UPET was used to calculate the formation energy, volume per atom and density of 13 crystals of two elements with PET-OMat-S, and the results were entered in the table. Mean atomic masses were taken from the composition given by each formula and were not part of the calculated results.

| crystal | structure | formation energy (eV/atom) | volume per atom (Å³) | mean atomic mass (u) | density (g/cm³) |
|---|---|---|---|---|---|
| PtRu2 | Immm | 0.02 | 14.365 | 132.4 | 15.306 |
| Ta3Ag | Pm-3n | 0.24 | 17.999 | 162.7 | 15.008 |
| Fe2Pd3 | I4/mmm | -0.03 | 14.459 | 86.2 | 9.899 |
| MnPd | P4/mmm | -0.21 | 15.181 | 80.7 | 8.825 |
| MnCu3 | Cmmm | 0.12 | 12.422 | 61.4 | 8.207 |
| MnGa | CsCl type | -0.07 | 13.438 | 62.3 | 7.702 |
| Al3Ru | R-3m | -0.23 | 15.437 | 45.5 | 4.895 |
| NiP2 | C2/c | -0.36 | 14.918 | 40.2 | 4.476 |
| SiGe3 | P2/m | 0.02 | 22.879 | 61.5 | 4.463 |
| GaSe | zinc blende | -0.23 | 29.590 | 74.3 | 4.172 |
| Rb3Bi | Fm-3m | -0.29 | 47.830 | 116.3 | 4.039 |
| Sc3Cu | Cu3Au type | 0.03 | 20.629 | 49.6 | 3.993 |
| Ca2Sn | Pnma | -0.65 | 31.690 | 66.3 | 3.474 |

Crystals with a larger volume per atom tended to have a lower density. Compared with MnGa, Ta3Ag had a larger volume per atom, 17.999 Å³ against 13.438 Å³, but a higher density, 15.008 g/cm³ against 7.702 g/cm³, contrary to the tendency.

Ta3Ag had a larger volume per atom than MnGa and was still the denser of the two. This followed from its heavier atoms, 162.7 u on average against 62.3 u. With a volume per atom of 14.365 Å³, PtRu2 was close to Fe2Pd3 (14.459 Å³), but its density of 15.306 g/cm³ differed clearly from the 9.899 g/cm³ of Fe2Pd3. A mean volume per atom of 13.680 Å³ was found for the 3 crystals that contain manganese, compared with 22.980 Å³ for the remainder. Of the crystals listed, Rb3Bi had the largest volume per atom, 47.830 Å³, and MnCu3 had the smallest volume per atom, 12.422 Å³.